Summary of density of states near the Fermi level, maximum zone-centre phonon frequency without LO shift and density across crystals of space group P4/mmm that contain iridium

I've put the density of states near the Fermi level, maximum zone-centre phonon frequency without LO shift and density of 10 crystals of space group P4/mmm that contain iridium into the table below. The figures come from PBE calculations run in VASP.

```
crystal  DOS within 0.2 eV of the Fermi level (states/eV per atom)  max. phonon at Γ, no LO shift (cm⁻¹)  density (g/cm³)
Co2AgIr                                                      1.161                                 227.9            12.72
Co2NiIr                                                      1.532                                 240.4            12.81
Al2Ir                                                        0.322                                 367.6             7.90
TaIr                                                         0.741                                 171.1            19.21
TaCo2Ir                                                      0.838                                 230.4            15.52
IrRu                                                         0.938                                 167.4            17.29
Al2PtIr                                                      0.239                                 383.3            12.82
Ga2Ir                                                        0.451                                 232.2            10.25
RhIr                                                         1.187                                 205.7            17.19
PdIr                                                         1.295                                 198.7            16.76
```

The maximum zone-centre phonon frequency without LO shift is highest for Al2PtIr, at 383.3 cm⁻¹, and lowest for IrRu, at 167.4 cm⁻¹. There is a general tendency for the maximum zone-centre phonon frequency without LO shift to be lower where the density is higher. Al2PtIr has a higher density than Ga2Ir (12.82 g/cm³ against 10.25 g/cm³), but its maximum zone-centre phonon frequency without LO shift, 383.3 cm⁻¹, is higher than that of Ga2Ir, 232.2 cm⁻¹. The density hardly differs between Co2AgIr (12.72 g/cm³) and Al2PtIr (12.82 g/cm³), whereas the maximum zone-centre phonon frequency without LO shift does: 227.9 cm⁻¹ for Co2AgIr, 383.3 cm⁻¹ for Al2PtIr.